Crystals of space group R3m that contain iodine: volume per atom and minimum direct gap

In this example, 8 crystals of space group R3m that contain iodine are compared. Their volume per atom and minimum direct gap were calculated with PBEsol, using GPAW. The mean atomic mass is not calculated in the same way as the other columns. It is obtained from the formula alone.

| crystal | volume per atom (Å³) | minimum direct gap (eV) | mean atomic mass (u) |
|---|---|---|---|
| NaIO3 | 16.87 | 1.362 | 39.6 |
| KIO3 | 17.08 | 1.680 | 42.8 |
| RbIO3 | 17.90 | 2.013 | 52.1 |
| CsIO3 | 19.61 | 2.363 | 61.6 |
| NaInPI | 26.92 | 1.163 | 73.9 |
| KInPI | 30.05 | 1.163 | 77.9 |
| Cu2IBr | 24.41 | 0.539 | 83.5 |
| Rb2SI3Br3 | 34.55 | 0.944 | 91.5 |

The volume per atom ranges from 16.87 Å³ for NaIO3 to 34.55 Å³ for Rb2SI3Br3. A higher mean atomic mass mostly goes with a larger volume per atom in this table, but not in every case. Not all crystals follow the trend, as Cu2IBr and NaInPI show. The mean atomic mass is higher for Cu2IBr (83.5 u versus 73.9 u), but the volume per atom of Cu2IBr, 24.41 Å³, is smaller than that of NaInPI, 26.92 Å³. Calculations like these are not able to show that every one of these crystals can be made. A number of them exist only on paper.